Each row is one of 12 point defects in crystals that contain tungsten. The columns give the defect formation energy and density of states near the Fermi level. These are calculated values, obtained with PBEsol in VASP 6.6.1.

| crystal | crystal structure | defect | defect formation energy (eV) | DOS within 0.4 eV of the Fermi level (states/eV per atom) |
|---|---|---|---|---|
| WB2 | P6_3/mmc | B vacancy (site 2 of 3), cell of 47 atoms | −0.4 | 0.276 |
| W2Mo | CdI2 type | Mo-on-W antisite, cell of 27 atoms | 0.0 | 0.529 |
| WMo7 | Im-3m | Mo-on-W antisite, cell of 32 atoms | 0.0 | 0.647 |
| WMo3 | P4/mmm | W-on-Mo antisite (next to 4 Mo and 4 W), cell of 32 atoms | 0.0 | 0.626 |
| Ti2WMoH2 | Cm | W-on-Mo antisite, cell of 24 atoms | 0.1 | 0.612 |
| TaWMoP3 | Amm2 | W-on-Ta antisite, cell of 30 atoms | 1.0 | 0.408 |
| WMo7N8 | Cm | O interstitial, cell of 33 atoms | 1.6 | 0.343 |
| WMoSi3Ge | P4mm | Ge vacancy, cell of 23 atoms | 2.4 | 0.365 |
| W3MoSi8 | P2/m | W vacancy (site 2 of 2), cell of 23 atoms | 3.2 | 0.112 |
| WMoB4 | P-3m1 | Mo vacancy, cell of 47 atoms | 3.3 | 0.273 |
| ZrHfWMo3 | R3m | Mo vacancy, cell of 23 atoms | 3.6 | 0.780 |
| WMoN2 | P3m1 | C interstitial, cell of 33 atoms | 7.5 | 0.382 |

Knowing the defect formation energy of a crystal here does not help predict its density of states near the Fermi level. The Mo vacancy in ZrHfWMo3 has the highest density of states near the Fermi level in the table, 0.780 states/eV per atom. The W vacancy in W3MoSi8 has the lowest density of states near the Fermi level, 0.112 states/eV per atom.